Computed mean nearest-neighbour distance and estimated Vickers hardness of selected crystals of space group Pm

We calculated the mean nearest-neighbour distance and estimated Vickers hardness of 6 crystals of space group Pm with MACE-MPA-0, using MACE. The table shows the results.

```
crystal	mean nearest-neighbour distance (Å)	estimated Vickers hardness (GPa)
Si2GeSn3N8	1.8506	7
Si10GeSn	2.3912	6
Al2Ga2SbP3	2.4170	6
Al2In2AsP3	2.4510	5
AlGaIn6P8	2.5077	5
In6As5P	2.6454	3
```

In6As5P has the largest mean nearest-neighbour distance in the table, 2.6454 Å, and Si2GeSn3N8 has the smallest, 1.8506 Å. The mean nearest-neighbour distance and the estimated Vickers hardness tend to move in opposite directions: a larger mean nearest-neighbour distance usually goes with a lower estimated Vickers hardness.